Listed below are the transverse speed of sound and volume per atom of 10 crystals that contain zinc, as calculated in UPET 0.3.1 with PET-OMat-S+D3(BJ).

<table>
<tr><th>crystal</th><th>transverse speed of sound (km/s)</th><th>volume per atom (Å³)</th></tr>
<tr><td>ZnCd2Te2Se (P3m1)</td><td>1.63</td><td>30.42</td></tr>
<tr><td>Mg3Zn3Te5S (P3m1)</td><td>1.89</td><td>28.67</td></tr>
<tr><td>ZnHg2Se3 (I-4m2)</td><td>1.52</td><td>27.07</td></tr>
<tr><td>Zn4Te3Se (P3m1)</td><td>1.98</td><td>26.83</td></tr>
<tr><td>ZnCdSe2 (P3m1)</td><td>1.85</td><td>25.60</td></tr>
<tr><td>MgZnSe2 (P3m1)</td><td>2.13</td><td>24.29</td></tr>
<tr><td>Zn4TeSe3 (P-43m)</td><td>2.19</td><td>24.03</td></tr>
<tr><td>Lu2ZnS4 (spinel)</td><td>2.29</td><td>22.00</td></tr>
<tr><td>Zn3CdO4 (P-4m2)</td><td>2.25</td><td>13.13</td></tr>
<tr><td>Mg3ZnO4 (Pm-3m)</td><td>5.06</td><td>9.50</td></tr>
</table>

In most cases, a higher transverse speed of sound is accompanied by a smaller volume per atom. Compared with ZnHg2Se3, ZnCd2Te2Se has the higher transverse speed of sound (1.63 km/s against 1.52 km/s) and nevertheless the larger volume per atom (30.42 Å³ against 27.07 Å³), contrary to the tendency.